## Calculated ionisation energy, electron affinity and band gap of films with (100) faces

For 16 films with (100) faces, the ionisation energy, electron affinity and band gap were calculated with PBE, using PySCF, and are listed below. Structural relaxation was done in advance, with PBEsol.

```
crystal          crystal structure                    film  ionisation energy (eV)  electron affinity (eV)  band gap (eV)
Bi2Se3(100)                   Pnma                   5.8 Å                     5.5                   4.516          1.000
Al6SbAs2P3(100)                 C2                  12.0 Å                     5.4                   4.513          0.879
In2PN(100)                  Pmn2_1                   7.6 Å                     5.3                   4.380          0.880
Al4BSb5(100)                  Imm2                   4.2 Å                     5.1                   3.814          1.285
In3SbP2(100)                  Imm2                   8.6 Å                     5.0                   3.858          1.164
In3As2P(100)                  Imm2                   8.5 Å                     4.9                   3.892          1.040
IrSbTe(100)                 Pca2_1                   6.4 Å                     4.9                   4.418          0.452
ScAlAsP(100)                Pmn2_1                   6.1 Å                     4.8                   3.960          0.887
Al5Sb3As2(100)               I-4m2                   8.5 Å                     4.8                   4.104          0.711
KLiZnS2(100)                 I-4m2                   5.9 Å                     4.5                   3.148          1.380
Pb2SeS(100)                 Pmn2_1                   8.6 Å                     4.4                   3.422          1.013
Pb3TeSeS(100)                 I4mm                   6.5 Å                     4.4                   3.938          0.438
LaSbTe(100)                      –  9 Å, Te at the surface                     4.3                   4.188          0.151
SnPb2TeSe2(100)               Imm2                   8.7 Å                     4.3                   3.806          0.519
BaTe3(100)                 P-42_1m                   4.0 Å                     3.5                   2.929          0.546
Ba2CdAs2(100)               Cmc2_1                   9.1 Å                     3.4                   2.841          0.547
```

In most cases, a larger electron affinity goes with a higher ionisation energy. The tendency does not hold for LaSbTe(100) compared with Al4BSb5(100). Although the electron affinity of LaSbTe(100) is larger, at 4.188 eV against 3.814 eV, its ionisation energy of 4.3 eV is lower than the 5.1 eV of Al4BSb5(100). The comparison of Al5Sb3As2(100) with In3SbP2(100) gives a further exception. Although the electron affinity of Al5Sb3As2(100) is larger (4.104 eV against 3.858 eV), its ionisation energy is lower than that of In3SbP2(100) (4.8 eV against 5.0 eV). Averaged over the 6 crystals that contain antimony, the electron affinity is 4.149 eV. For the remaining crystals it is 3.683 eV. In the table, the electron affinity of Bi2Se3(100) (4.516 eV) is the largest, and that of Ba2CdAs2(100) (2.841 eV) the smallest.